### Results for crystals of space group Imma: maximum atomic spin moments

For 6 crystals of space group Imma, the maximum atomic spin moments come from calculations with r2SCAN+rVV10 in VASP. The table collects them. Before these calculations, the structures had been relaxed with PBEsol. Unlike the other columns, the mean atomic mass was not calculated. It is taken from the formula.

| crystal | max. spin moment of an atom (μB) | mean atomic mass (u) |
|---|---|---|
| FeCoB2 | 1.69 | 34.10 |
| ZrCrAgS4 | 2.96 | 54.19 |
| YVO3 | 1.82 | 37.57 |
| FeNiB2 | 1.15 | 34.04 |
| LuVO3 | 1.83 | 54.78 |
| FePdB2 | 1.30 | 45.97 |

The largest maximum atomic spin moment belongs to ZrCrAgS4, at 2.96 μB. The smallest belongs to FeNiB2, at 1.15 μB. As a tendency, the mean atomic mass is higher in crystals whose maximum atomic spin moment is larger. Compare FeCoB2 with FePdB2. The maximum atomic spin moment is 1.69 μB for FeCoB2 and 1.30 μB for FePdB2. The mean atomic mass is 34.10 u for FeCoB2 and 45.97 u for FePdB2, so it is lower for the crystal with the larger maximum atomic spin moment.